The following table holds the minimum direct gap, mean nearest-neighbour distance and density of 11 crystals that contain gallium. All values come from calculations with SCAN in GPAW.

| crystal | minimum direct gap (eV) | mean nearest-neighbour distance (Å) | density (g/cm³) |
|---|---|---|---|
| GaN (zinc blende) | 2.06 | 1.97 | 5.94 |
| Sc2GaN3 (P-3m1) | 2.48 | 2.19 | 5.22 |
| LiGaS2 (R-3m) | 1.96 | 2.50 | 3.55 |
| GaAlAs2 (P3m1) | 1.08 | 2.45 | 4.48 |
| GaBAsP (Pmm2) | 0.66 | 2.15 | 4.60 |
| AgGaS2 (I-42d) | 1.40 | 2.36 | 4.65 |
| GaAlAs2 (R3m) | 1.21 | 2.46 | 4.48 |
| GaAl3N4 (Pm-3m) | 2.46 | 2.05 | 4.99 |
| GaN (wurtzite) | 2.23 | 1.96 | 5.95 |
| AlGaIn2N4 (P3m1) | 0.97 | 1.98 | 6.02 |
| GaAuS2 (I-42d) | 0.16 | 2.35 | 6.50 |

- Crystals with a higher density mostly have a smaller mean nearest-neighbour distance.
- GaAuS2 departs from this tendency. Its density is higher than that of GaN (zinc blende) (6.50 g/cm³ against 5.94 g/cm³), but its mean nearest-neighbour distance is larger (2.35 Å against 1.97 Å).
- GaAuS2 has the highest density in the table (6.50 g/cm³), and LiGaS2 has the lowest density (3.55 g/cm³).
- For the 5 crystals that contain nitrogen, the mean density is 5.62 g/cm³, compared with 4.71 g/cm³ for the rest.